For 7 films with (110) faces, the density of states near the Fermi level and surface energy were calculated with PBE using Quantum ESPRESSO 7.5, and the results are collected below.

| crystal | crystal structure | film | DOS within 0.2 eV of the Fermi level (states/eV per atom) | surface energy (J/m²) |
|---|---|---|---|---|
| Ta(110) | bcc | 21.1 Å | 1.3 | 2.32 |
| FeNi(110) | P4/mmm | 3.6 Å | 1.0 | 2.31 |
| ZrMoSi(110) | Fmmm | 8.8 Å | 0.9 | 2.23 |
| InNi2Sn(110) | Heusler | 9.0 Å | 0.6 | 0.59 |
| Al2NiRu(110) | P4/mmm | 8.5 Å | 0.5 | 1.92 |
| Al5Ni3Cu2(110) | P4/mmm | 8.3 Å | 0.4 | 1.34 |
| HfTiCN(110) | P4/mmm | 9.0 Å | 0.3 | 1.30 |

Looking at the density of states near the Fermi level, HfTiCN(110) is at the low end of the table with 0.3 states/eV per atom and Ta(110) at the high end with 1.3 states/eV per atom. In general, where the surface energy is higher, the density of states near the Fermi level is higher too, with some exceptions. It does not hold for Al5Ni3Cu2(110) and InNi2Sn(110). Here the crystal with the higher surface energy, Al5Ni3Cu2(110) (1.34 J/m² against 0.59 J/m²), is also the one whose density of states near the Fermi level is lower (0.4 states/eV per atom against 0.6 states/eV per atom).